The table lists transverse speed of sound and minimum optical phonon frequency for 8 crystals that contain germanium. I calculated all values with PET-OMat-S in UPET.

| crystal | structure | transverse speed of sound (km/s) | min. optical phonon at Γ (cm⁻¹) |
|---|---|---|---|
| Zr4SiGe3 | Pmm2 | 2.836 | 85.60 |
| NiRuGe2 | P2_1 | 2.578 | 104.07 |
| WGe | WC type | 2.419 | 182.48 |
| GeSn3C2 | P6_3mc | 2.392 | 31.91 |
| Ca2GeSn | Amm2 | 2.377 | 58.05 |
| V4GeSn3 | P2/m | 2.182 | -71.32 |
| GeSnTeS | P4/mmm | 2.136 | -165.60 |
| Ge2PbTe2Se | Cm | 1.529 | 30.67 |

Zr4SiGe3 has the highest transverse speed of sound in the table, 2.836 km/s. Ge2PbTe2Se has the lowest, 1.529 km/s. A higher minimum optical phonon frequency tends to go with a higher transverse speed of sound, though not in every case. WGe and Zr4SiGe3 go against this. WGe has the higher minimum optical phonon frequency (182.48 cm⁻¹ against 85.60 cm⁻¹), yet its transverse speed of sound is lower: 2.419 km/s against 2.836 km/s.

I report imaginary phonon frequencies as negative numbers here. Any such entry shows that the structure is not stable as given.